## Mean nearest-neighbour distance and minimum direct gap for a set of crystals that contain indium

So far, 21 crystals that contain indium have been calculated with r2SCAN in VASP, and their mean nearest-neighbour distance and minimum direct gap are listed in the table. Mean atomic masses were taken from the formulas, not from the calculations.

```
crystal       structure  mean nearest-neighbour distance (Å)  minimum direct gap (eV)  mean atomic mass (u)
Sc2AlInO6         P-6m2                                 2.00                      3.3                  32.8
ScInO3         P6_3/mmc                                 2.11                      2.9                  41.6
InNO4            P3_121                                 1.51                      2.8                  32.1
In4Br7             R-3m                                 2.74                      2.7                  92.6
InBr3            P6_3/m                                 2.73                      2.6                  88.6
ScAl2InN4          P2/m                                 2.11                      2.3                  33.7
Al3InAs4          P-43m                                 2.49                      1.9                  61.9
InPO4              Cmmm                                 1.77                      1.8                  35.0
Ga4InP5           I-4m2                                 2.38                      1.7                  54.9
Al2In3P5            R3m                                 2.45                      1.7                  55.3
Al3Ga2In3N8          Pm                                 1.94                      1.6                  42.3
ZnGa2In2CdO8         Pm                                 2.01                      1.4                  48.2
In6Br5Cl           C2/m                                 3.37                      1.3                  93.7
Ga3InAsP3          Amm2                                 2.39                      1.3                  61.5
Y3Sc2InN6            Cm                                 2.31                      1.0                  46.3
In2CdSe4         spinel                                 2.69                      0.8                  94.0
In4AsP3            Pmm2                                 2.57                      0.8                  78.4
In5As2P3             C2                                 2.57                      0.6                  81.7
Ga2In3As5            C2                                 2.51                      0.3                  85.9
In4GeP2Te         I-42m                                 2.63                      0.3                  90.2
GaIn3Te2S2         F222                                 2.82                      0.2                  91.7
```

In general, the mean atomic mass is higher where the mean nearest-neighbour distance is larger, with some exceptions. Against this trend, ScAl2InN4 has a larger mean nearest-neighbour distance than Al3Ga2In3N8 (2.11 Å and 1.94 Å), but its mean atomic mass of 33.7 u is lower than the 42.3 u of Al3Ga2In3N8. For mean nearest-neighbour distance, the range runs from 1.51 Å for InNO4 up to 3.37 Å for In6Br5Cl.